## Net spin moments per atom of crystals that contain strontium

The following table contains calculated values: the net spin moments per atom of 11 crystals that contain strontium, obtained with r2SCAN in VASP. Structural relaxation was carried out beforehand, with PBE+U. The mean atomic mass is not a result of the calculations. It follows directly from the chemical formula.

| crystal | net moment per atom (μB) | mean atomic mass (u) |
|---|---|---|
| Sr3CaMn2O8 (P4mm) | 0.00 | 38.63 |
| Sr3CrO5 (I4/mcm) | 0.22 | 43.87 |
| SrNb2Fe2O9 (Aea2) | 0.00 | 37.79 |
| Sr4LaMn5O13 (Pm) | 0.87 | 42.26 |
| Sr4HfMn3O12 (Cmmm) | 0.16 | 44.29 |
| Sr6V2ZnO12 (C2/m) | 0.00 | 42.14 |
| Sr2NiSi2O7 (P-42_1m) | 0.17 | 33.51 |
| Sr2CoSn2O7 (P-42_1m) | 0.00 | 48.63 |
| SrCrOF4 (Fdd2) | 0.29 | 33.09 |
| Sr3Ni2MoO9 (P6_3/mmc) | 0.13 | 41.35 |
| Sr2CrIrO6 (P4/mmm) | 0.00 | 51.55 |

The net spin moment per atom does not follow the mean atomic mass in any evident way here. Averaged over the 3 crystals that contain manganese, the net spin moment per atom is 0.34 μB. For the remaining crystals the mean is 0.10 μB. These calculations do not determine whether every crystal listed can be made. Several exist only on paper.